I have now computed formation energy, band gap on the k-point mesh and lattice parameter c for 17 crystals of space group Pmma with PBE+U, running VASP, and the results are collected in the following table. Zero stands for any gap under 0.1 eV.

| crystal | formation energy (eV/atom) | gap on the k-point mesh (eV) | c (Å) |
|---|---|---|---|
| CsSc2CrF10 | -3.783 | 3.46 | 6.84 |
| BaVF5 | -3.676 | 2.41 | 5.28 |
| CsV3F10 | -3.200 | 2.23 | 6.73 |
| CsScFe2F10 | -3.162 | 3.31 | 6.82 |
| RbScCo2F10 | -2.877 | 2.01 | 6.65 |
| CsMn2InF10 | -2.753 | 0.00 | 6.99 |
| BaDyFe2O5 | -2.604 | 1.51 | 7.74 |
| BaNdFe2O5 | -2.579 | 1.25 | 7.75 |
| SrSmNi2O5 | -2.288 | 0.00 | 7.61 |
| EuAl4Rh | -0.587 | 0.00 | 7.13 |
| EuAl3GaRh | -0.586 | 0.00 | 7.14 |
| Gd2Ga2Ni3 | -0.511 | 0.00 | 6.92 |
| GdAl3GaCo | -0.505 | 0.00 | 6.78 |
| Eu2Ni3Ge2 | -0.458 | 0.00 | 7.31 |
| GdIn4Rh | -0.390 | 0.00 | 7.43 |
| Li4EuPt | -0.297 | 0.00 | 7.95 |
| EuCrC3 | 0.189 | 0.00 | 5.63 |

On the whole, a lower formation energy is mostly found in the crystals whose band gap on the k-point mesh is larger. The trend does not hold for BaNdFe2O5 and CsMn2InF10. Although the band gap on the k-point mesh of BaNdFe2O5 is larger (1.25 eV compared with 0.00 eV), its formation energy of -2.579 eV/atom is higher than the -2.753 eV/atom of CsMn2InF10.

Calculations of this kind do not show whether all of these crystals can be made, and some of them exist only on paper.